The table below lists the Fermi velocity and lattice parameter a of 10 crystals of space group P4/mmm that contain indium, all of which were calculated with AM05 in VASP.

| crystal | mean Fermi velocity (×10⁵ m/s) | a (Å) |
|---|---|---|
| In2Ir | 8.13 | 3.0836 |
| CrInCN | 3.41 | 3.1387 |
| In2Pd | 9.77 | 3.1669 |
| MgIn | 12.65 | 3.2280 |
| InPbO2 | 5.02 | 3.5768 |
| InPbS2 | 6.24 | 4.0831 |
| InPbSe2 | 5.97 | 4.2348 |
| In2Cu | 11.59 | 4.4756 |
| InPbTe2 | 5.55 | 4.4831 |
| In2Rh | 7.19 | 4.5699 |

There is no clear link between the lattice parameter a and the Fermi velocity in the data collected here. The series InPbO2 3.5768 Å, InPbS2 4.0831 Å, InPbSe2 4.2348 Å, InPbTe2 4.4831 Å shows a steady rise in lattice parameter a as one element is replaced by the next one down its group. A useful comparison is between In2Ir and CrInCN: their lattice parameter a is very similar at 3.0836 Å and 3.1387 Å, while their Fermi velocity is clearly different at 8.13 ×10⁵ m/s and 3.41 ×10⁵ m/s.